# Computed formation energy, density and mean nearest-neighbour distance for crystals of three elements

Listed below are 8 crystals of three elements with their formation energy, density and mean nearest-neighbour distance, all calculated with PBE using VASP. Volumes from PBE are usually slightly larger than measured volumes. Densities from PBE are correspondingly slightly too low.

| crystal | formation energy (eV/atom) | density (g/cm³) | mean nearest-neighbour distance (Å) |
|---|---|---|---|
| Nb3V3Fe2 (R3m) | -0.0407 | 7.911 | 2.59 |
| Al3InSb4 (Pm) | -0.1409 | 4.478 | 2.71 |
| K8SbP5 (Amm2) | -0.3773 | 2.147 | 2.94 |
| BaMnGe (P4/nmm) | -0.3328 | 4.957 | 2.83 |
| Hf2W3N5 (P-6m2) | -0.6345 | 14.819 | 2.21 |
| CuAuGe2 (P-3m1) | 0.0346 | 9.392 | 2.58 |
| YNb6Sn6 (P6/mmm) | -0.3157 | 8.063 | 2.94 |
| ZrW2N3 (P-3m1) | -0.4446 | 12.831 | 2.18 |

Hf2W3N5 has the highest density in the set, 14.819 g/cm³, while K8SbP5 has the lowest density, 2.147 g/cm³. In general, the mean nearest-neighbour distance is smaller where the density is higher. The tendency does not hold for YNb6Sn6 and Al3InSb4. Although YNb6Sn6 has a higher density, 8.063 g/cm³ against 4.478 g/cm³, its mean nearest-neighbour distance of 2.94 Å is larger than the 2.71 Å of Al3InSb4.